## The change in volume per atom and distance to the site's neighbours of point defects in crystals that contain antimony

The table lists the change in volume per atom and distance to the site's neighbours of 15 point defects in crystals that contain antimony. The values were calculated with MACE-MPA-0 in MACE.

| crystal | crystal structure | defect | change in volume (%) | mean distance to neighbours (Å) |
|---|---|---|---|---|
| InSb | wurtzite | O-doped, cell of 36 atoms | −3.560 | 2.336 |
| GaSb | zinc blende | 12.5% Ge | −2.608 | 2.499 |
| PdSbTe | P2_13 | Co-doped, cell of 24 atoms | −2.188 | 2.597 |
| MnNiSb | half-Heusler | Ge-doped, cell of 24 atoms | −1.870 | 2.493 |
| Ta3SbO10 | Pm | Ti-doped, cell of 28 atoms | −1.194 | 1.915 |
| Al3Sb2As | P3m1 | 6.25% Si | −0.981 | 2.461 |
| AlIn5Sb4N2 | Pm | 10% Ge | −0.780 | 1.924 |
| Ga3In3SbAs5 | Cm | P-doped, cell of 36 atoms | −0.743 | 2.495 |
| Y2CoAgSb2 | R3m | 14.3% Pt | −0.502 | 2.861 |
| Ga4CdSb4Se | R3m | As-doped, cell of 40 atoms | −0.281 | 2.553 |
| Nb3Sb | Pm-3n | Ta-doped, cell of 32 atoms | −0.076 | 3.090 |
| Al6SbAs5 | P3m1 | Ti-doped, cell of 48 atoms | 0.092 | 2.504 |
| InCdSbTe | R3m | Bi-doped, cell of 28 atoms | 0.561 | 2.921 |
| AuGe2SbTe5 | P3m1 | I-doped, cell of 36 atoms | 1.436 | 3.174 |
| Ga3SbAs2 | P3m1 | 16.7% Sn | 4.442 | 2.826 |

- The table shows a tendency. The larger the distance to the site's neighbours, the larger the change in volume per atom, in most cases.
- GaSb with 12.5% Ge and AlIn5Sb4N2 with 10% Ge are an exception. GaSb with 12.5% Ge has the larger distance to the site's neighbours (2.499 Å against 1.924 Å). Yet its change in volume per atom is smaller, at −2.608 % against −0.780 %.
- The smallest change in volume per atom is found for O-doped InSb, with −3.560 %. The largest is found for Ga3SbAs2 with 16.7% Sn, with 4.442 %.
- With a distance to the site's neighbours of 2.861 Å, Y2CoAgSb2 with 14.3% Pt is close to Ga3SbAs2 with 16.7% Sn at 2.826 Å. Yet the change in volume per atom of Y2CoAgSb2 with 14.3% Pt is −0.502 %, against 4.442 % for Ga3SbAs2 with 16.7% Sn.
- The 4 crystals that contain arsenic have a mean change in volume per atom of 0.703 %. The others have a mean of −1.006 %.